This table contains minimum optical phonon frequency and Debye temperature of 10 crystals that contain aluminium. The values come from HSE06 calculations run in the unnamed plane-wave code.

```
crystal     structure  min. optical phonon at Γ (cm⁻¹)  elastic Debye temperature (K)
Zn2AlAuTe4      I-42m                               37                         209.83
LaAlGa          P-6m2                               85                         366.92
Ta2Al3Rh     P6_3/mmc                               76                         455.18
TiAl5Cu        P4/mmm                              148                         470.01
Al4CoNi2Ir       Pmmm                              131                         513.80
Al4CoNi2Cu       Pmmm                              110                         533.41
Al3Rh2Ru       P4/mmm                              122                         555.20
Al2CoNi       Heusler                              215                         593.90
V2Al           I4/mmm                              284                         623.82
Al5Mo             R32                              172                         634.11
```

The data show a tendency for minimum optical phonon frequency to increase with Debye temperature: entries with a higher Debye temperature mostly have a higher minimum optical phonon frequency. Compared with TiAl5Cu, Al4CoNi2Cu has a higher Debye temperature (533.41 K against 470.01 K) but a lower minimum optical phonon frequency (110 cm⁻¹ against 148 cm⁻¹), contrary to the tendency. V2Al and Al5Mo have nearly the same Debye temperature (623.82 K and 634.11 K) but clearly different minimum optical phonon frequencies (284 cm⁻¹ and 172 cm⁻¹).